The table below covers 7 crystals of space group Fd-3m. For each one it gives the band gap and bulk modulus as I computed them with PBEsol in VASP.

```
crystal	band gap (eV)	bulk modulus (GPa)
Fe3N4	0.00	299
LiGa	0.00	48
Co	0.00	222
Al3S4	0.00	89
VW	0.00	260
NbW	0.00	253
TaW	0.00	265
```

As far as I can tell, the band gap doesn't follow the bulk modulus here, in either direction. Going down the group (VW 260 GPa, NbW 253 GPa, TaW 265 GPa), the bulk modulus doesn't change in one direction all the way.